The table holds calculated density of states near the Fermi level and Fermi velocity for 17 crystals with the antifluorite structure. The method was PBEsol, and the program was SIESTA 5.4.2. The mean atomic mass was worked out from the formula. It is not a result of the calculations.

| crystal | DOS within 0.2 eV of the Fermi level (states/eV per atom) | mean atomic mass (u) | mean Fermi velocity (×10⁵ m/s) |
|---|---|---|---|
| In2Pt | 0.4 | 141.6 | 11.48 |
| Cd2Au | 0.4 | 140.6 | 11.53 |
| Ta2Ni | 1.2 | 140.2 | 3.21 |
| In2Ag | 0.4 | 112.5 | 12.70 |
| Ga2Au | 0.3 | 112.1 | 11.59 |
| In2Pd | 0.4 | 112.0 | 11.68 |
| Ga2Pt | 0.4 | 111.5 | 10.36 |
| In2Rh | 0.5 | 110.8 | 8.36 |
| Zn2Pt | 0.3 | 108.6 | 10.84 |
| Al2Au | 0.3 | 83.6 | 11.05 |
| Al2Pt | 0.4 | 83.0 | 9.93 |
| Ga2Cu | 0.3 | 67.7 | 12.63 |
| Fe2Ni | 1.1 | 56.8 | 2.65 |
| Mg2Sb | 0.7 | 56.8 | 7.45 |
| V2Ni | 1.8 | 53.5 | 2.46 |
| Al2Ru | 0.4 | 51.7 | 7.66 |
| Ti2Co | 0.9 | 51.6 | 2.85 |

Of all the crystals, In2Ag has the highest Fermi velocity. It is 12.70 ×10⁵ m/s. At the other end stands V2Ni, with 2.46 ×10⁵ m/s. As a rule, the density of states near the Fermi level is lower in the crystals whose Fermi velocity is higher. The rule is not strict. The trend fails for In2Ag and Zn2Pt. Their Fermi velocity values are 12.70 ×10⁵ m/s and 10.84 ×10⁵ m/s. Their density of states near the Fermi level values are 0.4 states/eV per atom and 0.3 states/eV per atom. The density of states near the Fermi level of In2Ag is higher, although its Fermi velocity is higher. The series Al2Pt 9.93 ×10⁵ m/s, Ga2Pt 10.36 ×10⁵ m/s, In2Pt 11.48 ×10⁵ m/s changes one element down a group. The Fermi velocity increases at each step. Now group the crystals. Those that contain nickel number 3. Their Fermi velocity averages 2.77 ×10⁵ m/s, against 10.01 ×10⁵ m/s for the others.